Crystals of space group P4/nmm: minimum direct gap and lattice parameter a

For 7 crystals of space group P4/nmm, the minimum direct gap and lattice parameter a were calculated with r2SCAN+rVV10 in the unnamed code. The results are listed in the table below.

| crystal | minimum direct gap (eV) | a (Å) |
|---|---|---|
| NaCuSe | 0.578 | 4.0269 |
| AgPbBrO | 0.678 | 3.9137 |
| MgSnSe2 | 0.852 | 5.1531 |
| LaZnPO | 0.870 | 4.0151 |
| LaBiSe2O | 0.997 | 4.1212 |
| CdSnO2 | 1.313 | 3.9928 |
| SnPbF4 | 3.793 | 4.2632 |

Here the lattice parameter a and the minimum direct gap do not vary together in any recognizable way. SnPbF4 has the largest minimum direct gap in the table (3.793 eV). The smallest minimum direct gap is found for NaCuSe (0.578 eV). Such calculations leave open whether all these crystals can be made. Several of them exist only on paper.